# Computed minimum direct gap and formation energy for crystals of space group R-3

The table gives the minimum direct gap and formation energy of 7 crystals of space group R-3, all of which I computed at the r2SCAN level using VASP.

| crystal | minimum direct gap (eV) | formation energy (eV/atom) |
|---|---|---|
| VAuO3 | 0.689 | -1.5666 |
| VCuO3 | 0.751 | -1.9578 |
| BaBiO3 | 1.268 | -2.0331 |
| VAgO3 | 1.683 | -1.8642 |
| MnGeO3 | 2.098 | -1.9440 |
| AgNbO3 | 2.706 | -2.1305 |
| Li2TaNbO6 | 3.438 | -2.9009 |

Of all entries, Li2TaNbO6 has the largest minimum direct gap (3.438 eV) and VAuO3 the smallest (0.689 eV). Crystals with a larger minimum direct gap tend to have a lower formation energy. Compare VAgO3 and VCuO3. The minimum direct gap of VAgO3 is larger (1.683 eV against 0.751 eV), but its formation energy is higher (-1.8642 eV/atom against -1.9578 eV/atom), contrary to the tendency. Along the series VCuO3 0.751 eV, VAgO3 1.683 eV, VAuO3 0.689 eV, the minimum direct gap does not change in one direction throughout.